# Minimum direct gap and effective hole mass across a set of crystals that contain titanium

FLEUR was used with WC to calculate minimum direct gap and effective hole mass. The calculations cover 10 crystals that contain titanium. The table below gives the results. Structure relaxation was done in a separate step with PBEsol. The mean atomic mass is not a calculated result. It follows directly from the chemical formula.

```
crystal                    minimum direct gap (eV)  mean atomic mass (u)  hole mass (mₑ)
Sr2TiO4 (I4/mmm)                               2.1                  41.0             1.5
TiO2 (P4_2/mnm)                                1.8                  26.6             3.0
PbTiO3 (cubic perovskite)                      1.6                  60.6             0.4
TiNiGe (half-Heusler)                          1.4                  59.7             0.9
TiSiC2 (R3m)                                   1.4                  25.0             1.3
BaTi2SnO6 (Amm2)                               1.2                  44.8             1.0
HfTiSn2O6 (P4/mmm)                             1.1                  56.0             0.3
Ti2Pt2SiGe (P-4m2)                             0.9                  97.8             0.7
Ti4PdPt3Sn4 (P-43m)                            0.8                 113.2             0.8
TiPbTeO2 (P4mm)                                0.7                  82.9             0.5
```

Sorting by effective hole mass gives a rough picture of the mean atomic mass. Crystals with a larger effective hole mass mostly have a lower mean atomic mass. Ti4PdPt3Sn4 and HfTiSn2O6 are an example of an exception. Although the effective hole mass of Ti4PdPt3Sn4 is larger, at 0.8 mₑ against 0.3 mₑ, its mean atomic mass is higher, at 113.2 u against 56.0 u. The largest effective hole mass in the table is that of TiO2, 3.0 mₑ. The smallest is that of HfTiSn2O6, 0.3 mₑ. These calculations do not show whether all of the crystals can be made. Some of them exist only on paper.